**Electronic permittivity, band gap, static permittivity and birefringence of crystals of three elements**

We report electronic permittivity, band gap, static permittivity and birefringence of 7 crystals of three elements, all computed with SG4 using VASP 6.6.1.

| crystal | structure | electronic relative permittivity | band gap (eV) | static relative permittivity | birefringence, extraordinary less ordinary index |
|---|---|---|---|---|---|
| SrAs2O6 | P-31m | 3.50 | 3.553 | 10 | -0.1822 |
| AlAgO2 | R-3m | 5.99 | 1.493 | 11 | -0.1702 |
| BaSrTe2 | R-3m | 6.40 | 1.420 | 12 | 0.0067 |
| SrSiO3 | cubic perovskite | 3.99 | 2.861 | 19 | 0.0000 |
| TiZnO3 | R-3 | 5.88 | 3.046 | 25 | -0.2393 |
| LaAlO3 | R-3c | 4.78 | 3.908 | 27 | -0.0176 |
| BaZrO3 | cubic perovskite | 4.94 | 3.179 | 71 | 0.0000 |

The band gap is largest for LaAlO3, at 3.908 eV, and smallest for BaSrTe2, at 1.420 eV. Band gap and electronic permittivity tend to move in opposite directions across the table. An exception is BaZrO3: its band gap is larger than that of SrSiO3 (3.179 eV against 2.861 eV), yet its electronic permittivity is higher (4.94 against 3.99).